For 7 crystals of space group Immm, we calculated the volume per atom and band gap. The calculations used TPSS and were carried out in VASP 6.6.1. The calculations did not produce the mean atomic mass. It follows from the formula of each crystal.

| crystal | mean atomic mass (u) | volume per atom (Å³) | band gap (eV) |
|---|---|---|---|
| Sr2PdSe3 | 86.43 | 27.4 | 0.0 |
| Sn5SeS4 | 80.08 | 25.1 | 0.0 |
| Mg6SiSn2 | 45.70 | 24.6 | 0.0 |
| Sr2PdS3 | 62.97 | 24.1 | 0.0 |
| Sr2PdO3 | 54.94 | 15.3 | 0.3 |
| ZrTi3O8 | 30.23 | 11.2 | 2.0 |
| HfTi3O8 | 37.51 | 11.1 | 2.0 |

Sr2PdSe3 has the largest volume per atom in the table. The smallest belongs to HfTi3O8. As a rule, the volume per atom is smaller where the band gap is larger. Moving one element down its group yields the series Sr2PdO3 15.3 Å³, Sr2PdS3 24.1 Å³, Sr2PdSe3 27.4 Å³. The volume per atom goes up every time.